## Crystals of three elements and their birefringence, Young's modulus, effective hole mass and electronic permittivity

The birefringence, Young's modulus, effective hole mass and electronic permittivity were calculated for 6 crystals of three elements. The method is LDA. The program is VASP.

| crystal | birefringence, extraordinary less ordinary index | Young's modulus (GPa) | hole mass (mₑ) | electronic relative permittivity |
|---|---|---|---|---|
| YAlO3 (R-3) | -0.04 | 194.39 | 1.6 | 4.00 |
| AgPN2 (I-42d) | -0.07 | 230.11 | 1.3 | 6.11 |
| Cs3KCl4 (Im-3m) | 0.00 | 36.34 | 1.0 | 3.07 |
| Sc2ZnO4 (spinel) | 0.00 | 208.06 | 0.9 | 4.57 |
| LuYO3 (P3m1) | -0.03 | 156.21 | 0.8 | 4.46 |
| SrCaS2 (R-3m) | 0.01 | 99.35 | 0.5 | 5.22 |

The Young's modulus and the birefringence tend to move in opposite directions. A higher Young's modulus mostly goes with a lower birefringence. Sc2ZnO4 is an exception. Its Young's modulus is higher than that of LuYO3 (208.06 GPa against 156.21 GPa). But its birefringence is higher: 0.00 against -0.03. Mean Young's modulus of the 3 crystals that contain oxygen: 186.22 GPa. Mean Young's modulus of the others: 121.93 GPa. The Young's modulus ranges from 36.34 GPa for Cs3KCl4 to 230.11 GPa for AgPN2.